### Minimum direct gaps of crystals that contain carbon

The values of minimum direct gaps in this table are calculated, not measured. They come from HSE06 runs in VASP 6.6.1 for 7 crystals that contain carbon. Structures were relaxed beforehand with PBEsol. The mean atomic mass is given for reference. It follows from the formula alone.

| crystal | structure | minimum direct gap (eV) | mean atomic mass (u) |
|---|---|---|---|
| Al4C3 | R-3m | 2.934 | 20.6 |
| ScAl3C3 | P6_3/mmc | 2.372 | 23.1 |
| TiC3O8 | Cmmm | 2.298 | 17.7 |
| Sc2CS | P3m1 | 2.138 | 33.5 |
| TaGaC2 | P6_3mc | 1.945 | 68.7 |
| HfSiC2 | Cm | 1.516 | 57.6 |
| CsRb3CuIrC4 | P3m1 | 1.324 | 69.3 |

Sorting by minimum direct gap roughly sorts by mean atomic mass in the opposite direction. The match is not exact. Compare Al4C3 with TiC3O8. The minimum direct gap of Al4C3 is larger, at 2.934 eV versus 2.298 eV. Its mean atomic mass, at 20.6 u versus 17.7 u, is higher all the same. The minimum direct gap ranges from 1.324 eV for CsRb3CuIrC4 to 2.934 eV for Al4C3.